This table lists orbital moment of the most magnetic element and magnetocrystalline anisotropy per volume for 9 crystals that contain aluminium. All values were calculated with PBEsol in GPAW 26.7.0.

```
crystal         structure  orbital moment of the most magnetic element (μB)  magnetic anisotropy per volume, positive for an easy axis (MJ/m³)
Mn3Al          Cu3Au type                                             0.015                                                               0.00
Mn6AlGa            P4/mmm                                             0.010                                                              −1.05
Mn4Al5Co           P4/mmm                                             0.043                                                               1.60
MnAlCo2           Heusler                                             0.025                                                               0.00
Sc2AlCo            P4/mmm                                             0.041                                                               0.03
Ti2MnAl2FePd2       P-4m2                                             0.019                                                              −0.02
Al3Co4Ge             Pmmm                                             0.015                                                              −0.01
Ti2MnAl2FePt2       P-4m2                                            −0.010                                                              −0.53
Ti2Al5Co           P4/mmm                                             0.054                                                               0.07
```

- A higher orbital moment of the most magnetic element tends to go with a higher magnetocrystalline anisotropy per volume.
- Ti2MnAl2FePd2 and Mn3Al run against this tendency. The orbital moment of the most magnetic element of Ti2MnAl2FePd2 is higher, at 0.019 μB against 0.015 μB. Yet its magnetocrystalline anisotropy per volume is lower, at -0.02 MJ/m³ against 0.00 MJ/m³.
- The orbital moment of the most magnetic element ranges from −0.010 μB for Ti2MnAl2FePt2 to 0.054 μB for Ti2Al5Co.
- For the 5 crystals that contain cobalt, the orbital moment of the most magnetic element averages 0.036 μB. For all others it averages 0.009 μB.